We look at 10 films with (11-20) faces in this table. The columns hold the band gap, ionisation energy and electron affinity. Every value was calculated with SIESTA 5.4.2 using PBEsol. The structures used here were not relaxed with the same method. They had been relaxed with LDA first.

| crystal | crystal structure | film | band gap (eV) | ionisation energy (eV) | electron affinity (eV) |
|---|---|---|---|---|---|
| Y2Ga5In3N10(11-20) | – | 8 Å, Y at the surface | 1.38 | 3.48 | 2.101 |
| Y2ScInN4(11-20) | R-3m | 5.0 Å | 0.28 | 3.01 | 2.727 |
| In3AsP2(11-20) | P3m1 | 4.2 Å | 1.72 | 5.24 | 3.524 |
| GaInSbAs(11-20) | P3m1 | 6.4 Å | 0.36 | 4.85 | 4.490 |
| Zn5TeSe4(11-20) | R3m | 8.0 Å | 2.16 | 5.60 | 3.439 |
| GaP(11-20) | wurtzite | 7.6 Å | 1.71 | 5.47 | 3.757 |
| Al2Ga5In3N10(11-20) | – | 8 Å, Al at the surface | 1.17 | 5.45 | 4.280 |
| ScInO3(11-20) | R-3 | 10.7 Å | 2.38 | 6.41 | 4.030 |
| In4As3N(11-20) | R3m | 10.2 Å | 0.41 | 4.83 | 4.421 |
| BaCa2Sb2(11-20) | P-3m1 | 10.2 Å | 1.41 | 3.35 | 1.941 |

For ScInO3(11-20) the band gap is 2.38 eV. No crystal in the table goes above that. For Y2ScInN4(11-20) it is 0.28 eV, and none goes below. A rough rule holds in this set. A higher ionisation energy tends to come with a larger band gap. Treat it as a tendency only. Here is a case that breaks the rule. GaInSbAs(11-20) has an ionisation energy of 4.85 eV, BaCa2Sb2(11-20) one of 3.35 eV. So the ionisation energy is higher for GaInSbAs(11-20). Its band gap is 0.36 eV, though, and that is smaller than 1.41 eV for BaCa2Sb2(11-20). Now group the crystals. Take the 4 that contain nitrogen. Their band gap averages 0.81 eV. For the rest, the average is 1.62 eV.